Band gap, ionisation energy and mean nearest-neighbour distance of films with (100) faces that contain oxygen, as calculated

Each row is one of 19 films with (100) faces that contain oxygen, and the columns give the band gap, ionisation energy and mean nearest-neighbour distance. The numbers are calculated, using PBE as implemented in VASP.

| crystal | crystal structure | film | band gap (eV) | ionisation energy (eV) | mean nearest-neighbour distance (Å) |
|---|---|---|---|---|---|
| Cd2Sn3O8(100) | C2/m | 10.6 Å | 1.515 | 6.3 | 2.100 |
| LaTi2TaO8(100) | I-4m2 | 7.1 Å | 3.110 | 6.8 | 1.877 |
| Mg3ZnO4(100) | I4/mmm | 10.7 Å | 2.269 | 4.8 | 2.116 |
| Sr2ZrHfO6(100) | I4/m | 11.6 Å | 3.852 | 6.0 | 2.131 |
| CsLiTeO4(100) | I-4 | 12.1 Å | 2.680 | 6.7 | 2.013 |
| HfO2(100) | C2/m | 12.6 Å | 3.489 | 5.6 | 1.985 |
| TiGeO4(100) | Cmmm | 13.0 Å | 1.616 | 7.6 | 1.865 |
| SiO2(100) | rutile | 8.5 Å | 4.556 | 8.6 | 1.744 |
| ScGaO3(100) | Pnma | 10.8 Å | 2.561 | 6.3 | 1.962 |
| Sr2ZrTiO6(100) | I4/m | 11.4 Å | 2.953 | 6.0 | 2.061 |
| HfSnO4(100) | C2/m | 5.3 Å | 1.520 | 6.0 | 2.055 |
| Ga2O3(100) | C2/m | 6.1 Å | 2.043 | 7.0 | 1.888 |
| SnSiO4(100) | – | 9 Å, O at the surface | 1.840 | 7.4 | 1.767 |
| TaNbO5(100) | Pmn2_1 | 5.8 Å | 2.308 | 6.2 | 1.876 |
| ZrTiO4(100) | I-4m2 | 3.9 Å | 3.538 | 7.2 | 1.912 |
| MgZnO2(100) | Pmn2_1 | 6.6 Å | 2.190 | 5.8 | 1.927 |
| BaLaGaO4(100) | I4mm | 6.0 Å | 1.197 | 3.9 | 2.101 |
| ZrO2(100) | P4_2/nmc | 3.6 Å | 3.569 | 6.2 | 1.998 |
| LuYV2O8(100) | I-4m2 | 7.1 Å | 2.990 | 7.4 | 1.801 |

- The ionisation energy and the mean nearest-neighbour distance mostly pull in opposite directions here. Where the ionisation energy is higher, the mean nearest-neighbour distance is usually smaller.
- Not every pair fits. For Cd2Sn3O8(100) the ionisation energy is 6.3 eV and for MgZnO2(100) it is 5.8 eV, so Cd2Sn3O8(100) is ahead there. Its mean nearest-neighbour distance, however, is larger: 2.100 Å for Cd2Sn3O8(100), 1.927 Å for MgZnO2(100).
- The ionisation energy spans from 3.9 eV for BaLaGaO4(100) up to 8.6 eV for SiO2(100).